Calculated density and elastic constant C12 of crystals that contain zirconium

The table below lists the density and elastic constant C12 of 8 crystals that contain zirconium, as calculated with PBEsol in GPAW.

```json
[
  {"crystal": "ZrSiSe", "structure": "P4/nmm", "density (g/cm³)": 6.1, "C12 (GPa)": 74.69},
  {"crystal": "ZrHgS3", "structure": "R-3c", "density (g/cm³)": 5.8, "C12 (GPa)": 84.80},
  {"crystal": "ZrCoAs", "structure": "half-Heusler", "density (g/cm³)": 7.8, "C12 (GPa)": 102.06},
  {"crystal": "ZrCdN2", "structure": "R-3m", "density (g/cm³)": 7.7, "C12 (GPa)": 119.78},
  {"crystal": "ZrPtGe", "structure": "half-Heusler", "density (g/cm³)": 10.4, "C12 (GPa)": 126.55},
  {"crystal": "ZrSeO", "structure": "P4/nmm", "density (g/cm³)": 7.1, "C12 (GPa)": 137.83},
  {"crystal": "ZrNi3", "structure": "Cu3Au type", "density (g/cm³)": 8.8, "C12 (GPa)": 149.34},
  {"crystal": "ZrCo3", "structure": "Cu3Au type", "density (g/cm³)": 8.9, "C12 (GPa)": 163.12}
]
```

As a rule, those crystals whose density is higher also have an elastic constant C12 that is higher. Not every crystal fits. ZrCoAs has a higher density than ZrSeO (7.8 g/cm³ against 7.1 g/cm³), but a lower elastic constant C12 (102.06 GPa against 137.83 GPa). At the upper end of the range of densities stands ZrPtGe with 10.4 g/cm³, and at the lower end ZrHgS3 with 5.8 g/cm³.